### Lithium interstitials: maximum gap near the Fermi level and maximum shift of a host atom

Below are the maximum gap near the Fermi level and maximum shift of a host atom of 14 lithium interstitials, each obtained from a PBEsol calculation in GPAW.

| crystal | crystal structure | defect | max. gap near the Fermi level (eV) | max. shift of a host atom (Å) |
|---|---|---|---|---|
| Zn6Te3SeS2 | P3m1 | Li interstitial, cell of 37 atoms | 0.3 | 0.217 |
| Al2GaInSe6 | R3 | Li interstitial, cell of 31 atoms | 0.3 | 0.289 |
| SiGe2 | Imma | Li interstitial, cell of 31 atoms | 0.3 | 0.096 |
| Si5Ge | Pm | Li interstitial, cell of 25 atoms | 0.3 | 0.092 |
| ZnCdHg2S4 | Amm2 | Li interstitial, cell of 33 atoms | 0.3 | 0.114 |
| Si | diamond | Li interstitial, cell of 55 atoms | 0.5 | 0.083 |
| GaAlAs2 | Cm | Li interstitial, cell of 37 atoms | 1.0 | 0.062 |
| ZnSe | zinc blende | Li interstitial, cell of 33 atoms | 1.2 | 0.072 |
| Zn3SeS2 | P3m1 | Li interstitial, cell of 37 atoms | 1.3 | 0.184 |
| GeC | zinc blende | Li interstitial, cell of 33 atoms | 1.4 | 0.080 |
| LiAlS2 | P3m1 | Li interstitial, cell of 37 atoms | 1.6 | 0.154 |
| C | C2/m | Li interstitial, cell of 33 atoms | 1.6 | 0.329 |
| Ga2TeS2 | I4_1md | Li interstitial, cell of 31 atoms | 1.8 | 0.131 |
| NaCl | rock salt | Li interstitial, cell of 33 atoms | 5.0 | 0.364 |

No clear relation between the maximum shift of a host atom and the maximum gap near the Fermi level is seen in this table. The Li interstitial in GaAlAs2 sits at the bottom in maximum shift of a host atom with 0.062 Å. The Li interstitial in NaCl sits at the top with 0.364 Å.